Band gap, volume per atom and density of crystals of space group Imm2 that contain tellurium

Calculations with optB88-vdW, performed in CP2K, provide the band gap, volume per atom and density of the 6 crystals of space group Imm2 that contain tellurium tabulated below.

```
crystal      band gap (eV)  volume per atom (Å³)  density (g/cm³)
W2TeSe3               0.86                 23.02             8.80
Mo2Te3S               0.37                 25.47             6.59
Sc2GeTe2Se2           0.42                 27.10             5.04
WMo3Te8               0.78                 27.19             7.60
Zr3WTe8               0.00                 30.84             6.63
Cd5Hg2Te6Se           0.00                 35.83             5.99
```

As a rule, though not without exceptions, a larger volume per atom is accompanied by a smaller band gap. A counterexample is provided by WMo3Te8 and Mo2Te3S. The former has the larger volume per atom, 27.19 Å³ as opposed to 25.47 Å³, but the larger band gap, 0.78 eV as opposed to 0.37 eV. With a volume per atom of 27.10 Å³, Sc2GeTe2Se2 is nearly matched by WMo3Te8 (27.19 Å³) in this respect, yet the band gap differs markedly, being 0.42 eV for Sc2GeTe2Se2 and 0.78 eV for WMo3Te8.